The table lists the lattice parameter c and volume per atom of 8 crystals of space group I-42d that contain sulfur, which we calculate with PET-OMAD-S in UPET.

| crystal | c (Å) | volume per atom (Å³) |
|---|---|---|
| AuBS2 | 9.011 | 15.62 |
| AgBS2 | 8.647 | 15.67 |
| MgZnS2 | 10.954 | 20.85 |
| Zn2SeS | 10.976 | 20.72 |
| AlAgS2 | 10.459 | 20.69 |
| Mg2SeS | 11.563 | 24.27 |
| GaAuS2 | 10.588 | 20.82 |
| CuBS2 | 9.021 | 13.75 |

In most cases, the crystal with the larger lattice parameter c also has the larger volume per atom. CuBS2 departs from this trend: its lattice parameter c is larger than that of AgBS2 (9.021 Å against 8.647 Å), yet its volume per atom is smaller (13.75 Å³ against 15.67 Å³). The 3 crystals that contain boron have a mean lattice parameter c of 8.893 Å, and the others one of 10.908 Å.